# Table of densities for crystals that contain nickel

Below are 10 crystals that contain nickel with their densities. The values come from MACE-MPA-0 calculations in MACE 0.3.16. The mean atomic mass is fixed by the formula and is not an output of the calculations.

\begin{tabular}{lrr}
\hline
crystal & density (g/cm³) & mean atomic mass (u) \\
\hline
Ni2RuSn (Heusler) & 10.1 & 84 \\
In2Ni3Cu3 (R-3m) & 9.0 & 75 \\
CaCoNiAs2 (I-4m2) & 6.2 & 62 \\
Ni4SiGe (R-3m) & 7.1 & 56 \\
Fe3NiP4 (Cm) & 6.6 & 44 \\
AlNi (Cmcm) & 5.7 & 43 \\
NiO (R-3m) & 6.5 & 37 \\
FeNiB2 (I4\_1md) & 7.2 & 34 \\
CaNi2O4 (I4\_1/a) & 4.7 & 32 \\
Mg3NiO4 (Pm-3m) & 4.2 & 24 \\
\hline
\end{tabular}

Crystals with a higher density mostly have a higher mean atomic mass as well. The tendency does not hold for FeNiB2 and CaCoNiAs2. Although FeNiB2 has the higher density of the two (7.2 g/cm³, 6.2 g/cm³), its mean atomic mass of 34 u is lower than the 62 u of CaCoNiAs2.

The volume per atom of CaCoNiAs2 is 16.59 Å³, compared with 7.80 Å³ for FeNiB2. This larger volume outweighs its heavier atoms, so CaCoNiAs2 is the less dense. The density ranges from 4.2 g/cm³ for Mg3NiO4 to 10.1 g/cm³ for Ni2RuSn. The mean density is 5.1 g/cm³ over the 3 crystals that contain oxygen and 7.4 g/cm³ over the remainder.